Calculated bulk modulus, Debye temperature and estimated Vickers hardness for crystals that contain indium

Calculations with GFN1-xTB in tblite give the bulk modulus, Debye temperature and estimated Vickers hardness of 12 crystals that contain indium. The table collects the results.

```
crystal        structure  bulk modulus (GPa)  elastic Debye temperature (K)  estimated Vickers hardness (GPa)
AlGa3In2P6            C2                72.0                          347.6                               5.2
AlGa3In2P6          P3m1                71.0                          344.7                               5.1
Al5InP6             P3m1                69.7                          403.3                               4.7
AlGa3In2As3P3         P1                65.9                          292.1                               4.4
Al3GaIn6P10           C2                70.5                          313.4                               4.4
Al2Ga3InAs5P          Cm                57.0                          277.1                               4.0
In5P4N               R3m                65.8                          257.5                               3.6
AlIn3P3N            P3m1                68.3                          275.4                               3.6
Ga3InAs4           P-4m2                60.4                          241.7                               3.5
AlIn5As2P4          P3m1                63.8                          244.2                               3.3
GaIn4As2P3           R3m                62.8                          235.2                               3.2
AlGaInAs3             Cm                59.9                          227.5                               2.9
```

Among these crystals, the bulk modulus of AlGa3In2P6 (C2) is highest, namely 72.0 GPa. That of Al2Ga3InAs5P is lowest, namely 57.0 GPa. On the whole, the bulk modulus is higher where the estimated Vickers hardness is higher. This is a tendency, not a law. Al2Ga3InAs5P is an exception. Its estimated Vickers hardness is higher than that of AlIn5As2P4 (4.0 GPa against 3.3 GPa). Yet its bulk modulus, 57.0 GPa, is lower than that of AlIn5As2P4, 63.8 GPa. Of the crystals listed, 6 contain arsenic. Their mean bulk modulus is 61.6 GPa. The mean for the remainder is 69.5 GPa.